Listed here are birefringence, minimum optical phonon frequency and maximum zone-centre phonon frequency without LO shift for 14 crystals of space group P-6m2. The values were obtained from calculations with PBEsol in VASP.

| crystal | birefringence, extraordinary less ordinary index | min. optical phonon at Γ (cm⁻¹) | max. phonon at Γ, no LO shift (cm⁻¹) |
|---|---|---|---|
| Mg4Se3S | 0.182 | 67 | 287 |
| Ba3SeS2 | 0.071 | 53 | 242 |
| BaSrO2 | 0.045 | 98 | 449 |
| Cs3BrCl2 | 0.036 | 35 | 144 |
| SnSiO4 | 0.024 | −117 | 1179 |
| K3IBr2 | 0.009 | 43 | 154 |
| ZrSiO4 | 0.007 | 17 | 1174 |
| ScGaIn2O6 | −0.002 | 77 | 645 |
| Y2AlGaO6 | −0.030 | 106 | 810 |
| KSrSiO3F | −0.073 | −120 | 1110 |
| KSrCO3F | −0.122 | 60 | 1430 |
| KCaCO3F | −0.131 | 110 | 1462 |
| Sc2CuAgO4 | −0.133 | 50 | 720 |
| NaCdCO3F | −0.174 | −190 | 1441 |

Crystals with a higher maximum zone-centre phonon frequency without LO shift mostly have a lower birefringence. One exception is given by SnSiO4 and Sc2CuAgO4, with values of maximum zone-centre phonon frequency without LO shift of 1179 cm⁻¹ and 720 cm⁻¹ and values of birefringence of 0.024 and -0.133. Here the crystal with the higher maximum zone-centre phonon frequency without LO shift, SnSiO4, has the higher birefringence. A second departure is seen between Mg4Se3S and Cs3BrCl2. The maximum zone-centre phonon frequency without LO shift is higher for Mg4Se3S (287 cm⁻¹) than for Cs3BrCl2 (144 cm⁻¹), whereas the birefringence is higher for Mg4Se3S (0.182) than for Cs3BrCl2 (0.036).

A negative value in the table below is to be read as an imaginary phonon frequency. Any such value shows that the structure, as given, is not stable.